## Calculated defect formation energy and maximum shift of a host atom for point defects in crystals that contain chlorine

Below are 16 point defects in crystals that contain chlorine. For each, the table gives defect formation energy and maximum shift of a host atom, calculated with MACE-MPA-0+D3(BJ) in MACE.

\begin{tabular}{lrrrr}
\hline
crystal & crystal structure & defect & defect formation energy (eV) & max. shift of a host atom (Å) \\
\hline
Cd2PCl & R3m & Cl vacancy, cell of 27 atoms & 2.555 & 0.845 \\
CaCl2 & fluorite & O interstitial, cell of 25 atoms & 0.498 & 0.627 \\
ZrI2Cl2 & P2/c & Cu interstitial, cell of 31 atoms & 0.462 & 0.390 \\
K4NaCl5 & I4/m & K interstitial, cell of 31 atoms & 0.438 & 2.595 \\
AlCl3 & C2/m & Cl vacancy (site 1 of 2), −1.5\% biaxial strain in the (001) plane, cell of 31 atoms & 0.277 & 0.291 \\
AgCl & rock salt & Ag vacancy, cell of 31 atoms & 0.200 & 0.067 \\
LiCl & Immm & Cl vacancy, −2\% biaxial strain in the (110) plane, cell of 31 atoms & -0.925 & 0.199 \\
CuBiSCl2 & Cmcm & S vacancy, cell of 29 atoms & 2.929 & 0.972 \\
Cs2Rb2BrCl3 & Pmm2 & Cs vacancy (site 2 of 2), +0.8\% biaxial strain in the (100) plane, cell of 31 atoms & 3.450 & 0.221 \\
Ta2Br5Cl3 & Cm & Li interstitial, cell of 31 atoms & -2.040 & 0.059 \\
ScAlCl6 & R3 & Al-on-Sc antisite, cell of 32 atoms & 2.478 & 0.168 \\
Cs2NaAlCl6 & Fm-3m & Cl vacancy, cell of 29 atoms & 3.241 & 0.186 \\
Li6ZnCl8 & Fm-3m & Cl interstitial, cell of 31 atoms & 1.714 & 1.736 \\
RbNiCl3 & P6\_3/mmc & Rb vacancy, cell of 29 atoms & 4.106 & 0.050 \\
ScCl3 & R-3 & Sc vacancy, +1.5\% biaxial strain in the (0001) plane, cell of 31 atoms & 0.597 & 0.221 \\
Zr4BrN4Cl3 & – & Cl vacancy (site 1 of 2), sheet, cell of 35 atoms & 3.285 & 0.132 \\
\hline
\end{tabular}

The Rb vacancy in RbNiCl3 has the highest defect formation energy in the table, at 4.106 eV. The Li interstitial in Ta2Br5Cl3 has the lowest defect formation energy, at -2.040 eV. Compare maximum shift of a host atom with defect formation energy. No clear pattern emerges in this table. Neutral defects are considered. Atoms are exchanged with the pure elements when the energies are computed.